The following 10 films that contain nitrogen are listed with their electron affinity, band gap and ionisation energy, as calculated in GPAW with HSE06@PBE. Geometry relaxation was done separately, with PBE.

| crystal | crystal structure | film | electron affinity (eV) | band gap (eV) | ionisation energy (eV) |
|---|---|---|---|---|---|
| Al4N3F3(100) | C2 | 16.4 Å | 2.81 | 2.90 | 5.704 |
| Mg2ZnSi3N6(010) | Cm | 9.2 Å | 3.05 | 2.69 | 5.734 |
| GaAlN2(100) | – | 10 Å, Al at the surface | 3.18 | 3.59 | 6.768 |
| GaAl3N4(010) | Cm | 4.7 Å | 3.31 | 2.97 | 6.283 |
| Al2GaAsN2(100) | P2_1 | 10.3 Å | 3.61 | 2.29 | 5.900 |
| SiGeN2O(010) | Cc | 5.7 Å | 3.97 | 3.28 | 7.248 |
| B2PN(11-20) | P3m1 | 5.8 Å | 4.11 | 1.61 | 5.711 |
| Ge15Sb2N18(0001) | – | 8 Å, Sb at the surface | 4.35 | 1.36 | 5.711 |
| LiNO2(010) | Imm2 | 12.9 Å | 4.50 | 3.81 | 8.311 |
| GaInN2(010) | Pmc2_1 | 17.7 Å | 4.60 | 1.28 | 5.875 |

The table shows a tendency toward a larger band gap in crystals with a higher ionisation energy. Compare GaInN2(010) and Al4N3F3(100): ionisation energy 5.875 eV against 5.704 eV, band gap 1.28 eV against 2.90 eV. Here the higher ionisation energy comes with a band gap that is smaller. Band gap ranges from 1.28 eV for GaInN2(010) to 3.81 eV for LiNO2(010).